The table lists 8 crystals of space group P-4m2 with their density, shear modulus and mean nearest-neighbour distance. All values were calculated with PBE+D3 in SIESTA 5.4.2.

| crystal | density (g/cm³) | shear modulus (GPa) | mean nearest-neighbour distance (Å) |
|---|---|---|---|
| HgCdTe2 | 6.868 | 14.43 | 2.8150 |
| CdHgS2 | 6.248 | 14.19 | 2.5305 |
| MgHgS2 | 4.940 | 14.40 | 2.4814 |
| MgHgI4 | 4.889 | 4.94 | 2.8192 |
| GaAlSb2 | 4.739 | 31.06 | 2.6839 |
| AlInAs2 | 4.625 | 32.25 | 2.5364 |
| Ga2AsP | 4.592 | 44.33 | 2.4185 |
| GaInP2 | 4.351 | 38.48 | 2.4489 |

At the top of the range in shear modulus is Ga2AsP, with 44.33 GPa. At the bottom is MgHgI4, with 4.94 GPa. In general, a higher density goes with a lower shear modulus. HgCdTe2 and MgHgI4 go against this. HgCdTe2 has a higher density (6.868 g/cm³ against 4.889 g/cm³), yet its shear modulus is higher (14.43 GPa against 4.94 GPa). The 4 crystals that contain mercury have a mean shear modulus of 11.99 GPa. The others have a mean of 36.53 GPa.